Work function, density of states near the Fermi level and net spin moment per atom across a set of films with (010) faces

The table covers 12 films with (010) faces. For each one it lists the work function, density of states near the Fermi level and net spin moment per atom, as calculated in VASP 6.6.1 with PBE.

| crystal | crystal structure | film | work function (eV) | DOS within 0.2 eV of the Fermi level (states/eV per atom) | net moment per atom (μB) |
|---|---|---|---|---|---|
| VGeO4(010) | Cmmm | 9.7 Å | 5.41 | 0.320 | 0.16 |
| Fe2CoPt(010) | Immm | 4.3 Å | 5.02 | 1.043 | 2.07 |
| Al6CoIr5(010) | Cmmm | 12.7 Å | 4.99 | 0.327 | 0.02 |
| FeCo(010) | Cmmm | 8.1 Å | 4.86 | 0.961 | 2.25 |
| FeB(010) | Pnma | 8.8 Å | 4.84 | 0.886 | 0.64 |
| Fe3Co5W2(010) | – | 10 Å, W at the surface | 4.80 | 1.233 | 1.32 |
| CrNiTe2(010) | Imm2 | 5.7 Å | 4.68 | 0.803 | 0.92 |
| Ni2AgAu(010) | C2/m | 8.3 Å | 4.48 | 1.133 | 0.24 |
| MnCuAs(010) | Pnma | 5.5 Å | 4.44 | 0.717 | 1.13 |
| ScMnAu4(010) | C2/m | 7.2 Å | 4.02 | 0.552 | 0.70 |
| TiAl2CoPt2(010) | Amm2 | 3.9 Å | 3.93 | 0.694 | 0.00 |
| FeCoB(010) | Pbcm | 10.1 Å | 3.87 | 0.953 | 1.07 |

Knowing the work function of a crystal here tells you little about its net spin moment per atom. With 4.86 eV and 4.80 eV, FeCo(010) and Fe3Co5W2(010) are almost equal in work function, yet the net spin moment per atom is 2.25 μB for FeCo(010) and 1.32 μB for Fe3Co5W2(010).